### Results for crystals of the CsCl type: lattice parameter a and maximum atomic spin moment

Below: lattice parameter a and maximum atomic spin moment for 8 crystals of the CsCl type, as calculated with WC in GPAW 26.7.0.

```
crystal	a (Å)	max. spin moment of an atom (μB)
FeCo	2.8115	2.7
FePt	3.0253	2.9
FePd	3.0121	3.0
FeNi	2.8193	2.7
TaCo	3.0424	1.1
MnFe	2.7855	1.7
MgMn	3.1475	2.9
VPt	3.0902	1.5
```

The maximum atomic spin moment and the lattice parameter a did not follow each other in any clear way here.